Lattice parameter a, formation energy and band gap across crystals of space group P3

The table lists the lattice parameter a, formation energy and band gap of 8 crystals of space group P3, calculated with HSE06 in the unnamed code.

```
crystal     a (Å)  formation energy (eV/atom)  band gap (eV)
Ba2GaIn3O8   5.65                      −1.895           3.18
Ba2GaFe3O8   5.41                      −2.120           3.12
Ba2AlGa3O8   5.30                      −2.510           5.01
Ba2Al3InO8   5.33                      −2.809           4.57
Ba2Al3FeO8   5.26                      −2.893           4.80
Ba2Al3GaO8   5.24                      −2.947           5.41
Ba2Sc3GaO8   5.62                      −3.027           4.78
Ba2ScAl3O8   5.32                      −3.185           5.30
```

Of all entries, Ba2GaIn3O8 has the largest lattice parameter a, at 5.65 Å, and Ba2Al3GaO8 the smallest, at 5.24 Å. On the whole, entries whose band gap is larger show a smaller lattice parameter a. Compare Ba2ScAl3O8 and Ba2Al3FeO8: Ba2ScAl3O8 has the larger band gap, 5.30 eV against 4.80 eV, yet its lattice parameter a of 5.32 Å is larger than the 5.26 Å found for Ba2Al3FeO8. Averaged over the 5 entries that contain aluminium, the lattice parameter a is 5.29 Å. For the rest it is 5.56 Å.